Using the unnamed code with r2SCAN, mean nearest-neighbour distance and density were computed for 8 crystals of space group R3m, and these values make up the table below. Mean atomic masses need no calculation of this kind, since they follow from the formula.

```
crystal,mean nearest-neighbour distance (Å),density (g/cm³),mean atomic mass (u)
GaAlAs2,2.456,4.48,61.6
MgZnTe2,2.688,4.60,86.2
GaInAsP,2.434,4.97,72.6
Ga3In2Sb5,2.700,5.54,104.8
AlGaBiAs,2.540,5.77,95.2
TiMoN2,1.956,5.94,43.0
InAgSeS,2.727,6.52,83.4
HfGe2N4,1.974,8.04,54.3
```

Reading down the column, InAgSeS has the largest mean nearest-neighbour distance, 2.727 Å, and TiMoN2 the smallest, 1.956 Å. As a rule, though not without exceptions, a higher mean atomic mass goes together with a larger mean nearest-neighbour distance in this table. Against the tendency, AlGaBiAs combines a higher mean atomic mass than InAgSeS (95.2 u against 83.4 u) with a mean nearest-neighbour distance that is smaller (2.540 Å against 2.727 Å).

As for making these crystals, the calculations leave the question open. Some of them exist only on paper.